# Computed density of states near the Fermi level and Fermi velocity for a set of crystals of two elements

Using VASP 6.6.1 at the r2SCAN+D4 level, we have calculated the density of states near the Fermi level and Fermi velocity of 9 crystals of two elements. The results are collected in the table below. All structures had been optimised with r2SCAN before the present calculations. The mean atomic mass listed in the table is obtained from the composition alone and not from the calculations.

| crystal | structure | DOS within 0.2 eV of the Fermi level (states/eV per atom) | mean Fermi velocity (×10⁵ m/s) | mean atomic mass (u) |
|---|---|---|---|---|
| AlCu | WC type | 0.22 | 8.50 | 45.3 |
| LaSi | Cmcm | 0.82 | 3.29 | 83.5 |
| CuAg | P3m1 | 0.27 | 11.87 | 85.7 |
| MgAg3 | Cu3Au type | 0.28 | 12.79 | 87.0 |
| Ba2N | R-3m | 0.52 | 3.15 | 96.2 |
| YbSi | Cmcm | 0.35 | 4.35 | 100.6 |
| LuSi | Cmcm | 0.42 | 5.52 | 101.5 |
| NaBi | P4/mmm | 0.34 | 11.41 | 116.0 |
| AgAu | P4/mmm | 0.28 | 12.81 | 152.4 |

The highest density of states near the Fermi level in the table belongs to LaSi (0.82 states/eV per atom), and the lowest to AlCu (0.22 states/eV per atom). In broad terms, the Fermi velocity tends to be lower where the density of states near the Fermi level is higher. MgAg3 and AlCu run counter to this tendency. The density of states near the Fermi level of MgAg3 (0.28 states/eV per atom) exceeds that of AlCu (0.22 states/eV per atom), whereas the Fermi velocity of MgAg3 (12.79 ×10⁵ m/s) is higher than that of AlCu (8.50 ×10⁵ m/s). A mean density of states near the Fermi level of 0.53 states/eV per atom is obtained for the 3 crystals that contain silicon, as opposed to 0.32 states/eV per atom for the rest of the set.